In this example, 9 films that contain selenium are compared. Their minimum direct gap and electron affinity were calculated with PBE0@PBE, using GPAW. The crystal structures used here had been relaxed beforehand with a different method, r2SCAN.

| crystal | crystal structure | film | minimum direct gap (eV) | electron affinity (eV) |
|---|---|---|---|---|
| CdSe(110) | zinc blende | 10.8 Å | 2.7 | 3.9 |
| TlSe(101) | I4/mcm | 10.8 Å | 2.3 | 3.7 |
| PbSe(001) | rock salt | 15.4 Å | 1.7 | 3.3 |
| TlAgSe(010) | Pnma | 9.2 Å | 2.5 | 3.2 |
| Zn2CdSe3(11-20) | P3m1 | 4.1 Å | 3.9 | 3.0 |
| NaInSe2(11-20) | R-3m | 4.0 Å | 3.7 | 2.8 |
| Zn2BeSeS2(010) | Imm2 | 22.2 Å | 4.4 | 2.5 |
| MgBeSe2(11-20) | P3m1 | 5.8 Å | 4.6 | 2.4 |
| Rb2Se(110) | antifluorite | 17.2 Å | 3.2 | 1.3 |

- The smallest electron affinity in this set, 1.3 eV, belongs to Rb2Se(110), and the largest electron affinity, 3.9 eV, belongs to CdSe(110).
- When the crystals are compared in pairs, the one with the larger minimum direct gap usually has the smaller electron affinity.
- Not all crystals follow the trend, as CdSe(110) and PbSe(001) show. The minimum direct gap is larger for CdSe(110) (2.7 eV versus 1.7 eV), but the electron affinity of CdSe(110), 3.9 eV, is larger than that of PbSe(001), 3.3 eV.